### Values of maximum gap near the Fermi level and outward shift of the neighbours in point defects in crystals that contain caesium

We computed the maximum gap near the Fermi level and outward shift of the neighbours of 10 point defects in crystals that contain caesium at the PBEsol level in VASP, and the table gathers the values.

```
crystal     crystal structure                                             defect  max. gap near the Fermi level (eV)  mean outward shift of neighbours (Å)
CsRbSnBr6               F-43m                       Sn vacancy, cell of 35 atoms                               0.391                                 −0.13
CsKCl2                   Cmcm         Cl vacancy (7-fold site), cell of 31 atoms                               3.950                                 −0.07
Cs2NaAlCl6              Fm-3m                       Cl vacancy, cell of 29 atoms                               2.874                                 −0.06
CsBC7                    Amm2                       Cs vacancy, cell of 35 atoms                               0.472                                 −0.03
CsNiCl3              P6_3/mmc                       Cs vacancy, cell of 29 atoms                               0.760                                  0.03
Cs2LiInCl6              Fm-3m                       Cs vacancy, cell of 29 atoms                               2.857                                  0.03
Cs5Br2Cl3                Cmmm  Br-on-Cl antisite (site 2 of 2), cell of 30 atoms                               4.685                                  0.04
CsKMnH6                 F-43m                       Cs vacancy, cell of 35 atoms                               2.226                                  0.04
CsI                 rock salt                 Cs-on-I antisite, cell of 32 atoms                               3.347                                  0.27
CsMnCl3                   R3m         Cl vacancy (site 1 of 3), cell of 29 atoms                               1.070                                  0.28
```

We find no clear relation between the maximum gap near the Fermi level and the outward shift of the neighbours in this table. The Cl vacancy in CsMnCl3 has the largest outward shift of the neighbours in the table, at 0.28 Å, and the Sn vacancy in CsRbSnBr6 has the smallest outward shift of the neighbours, at −0.13 Å.